Density, elastic constant C12, volume per atom and Debye temperature of crystals of space group R-3m

Consider the 8 crystals of space group R-3m in the table below, whose density, elastic constant C12, volume per atom and Debye temperature have been obtained from r2SCAN calculations run in the unnamed code.

```
crystal    density (g/cm³)  C12 (GPa)  volume per atom (Å³)  elastic Debye temperature (K)
Cu4GeTe5             7.482       49.9                  21.4                            245
Lu2C                 9.746       49.9                  20.6                            258
MgSn2P2              4.809       45.9                  22.4                            303
Ge2SeS3              4.329       33.4                  20.5                            341
AlGaAu2O4            9.946      105.4                  11.6                            386
Ti3Co4Pt             9.462      178.5                  12.6                            394
AlGaCu2O4            5.749       88.1                  10.4                            556
ScInN2               6.499      114.7                  12.0                            612
```

- Of all the crystals in the table, ScInN2 has the highest Debye temperature, 612 K, and Cu4GeTe5 the lowest, 245 K.
- As a rule, though not without exceptions, a larger volume per atom goes together with a lower Debye temperature in this table.
- MgSn2P2 and Cu4GeTe5 go against this tendency. MgSn2P2 has the larger volume per atom (22.4 Å³ against 21.4 Å³), yet its Debye temperature is higher: 303 K against 245 K.